Formation energy and volume per atom of crystals that contain selenium

The table below lists the formation energy and volume per atom of 15 crystals that contain selenium, calculated with r2SCAN in the unnamed plane-wave code. Mean atomic masses were taken from the formulas, not from the calculations.

```
crystal        structure  formation energy (eV/atom)  volume per atom (Å³)  mean atomic mass (u)
Ga5CuSe8           F-43m                       -0.53                  21.7                    75
Ge4TeSe2S5            Cm                       -0.16                  21.7                    61
ZnPbSe2           I4/mcm                       -0.60                  23.6                   108
Zn6Te3SeS2          P31m                       -0.69                  24.5                    77
CdCu2SnSe4         I-42m                       -0.45                  24.5                    84
Zn4Cd2Te2SeS3         Cm                       -0.71                  24.9                    76
CdCuAgSnSe4          I-4                       -0.43                  26.2                    90
LaZnSbSe          P4/nmm                       -1.11                  26.5                   101
GeSn2TeSe3            Cm                       -0.24                  27.3                    96
Sc2GeTe3Se          Imm2                       -1.02                  28.0                    89
In2AgAsSe2         I-4m2                       -0.48                  28.2                    95
SnPbSe2             R-3m                       -0.54                  28.4                   121
In4CdAs4Se           R3m                       -0.46                  28.6                    95
SrSnSe3           P6_3mc                       -0.96                  29.8                    89
InSbTeSe            Ima2                       -0.15                  31.8                   111
```

There is no clear tendency between formation energy and mean atomic mass among these crystals. Take the 4 crystals that contain zinc. Their mean formation energy is -0.78 eV/atom, against -0.49 eV/atom for the others. These calculations say nothing about whether each crystal can actually be made. Some exist only on paper.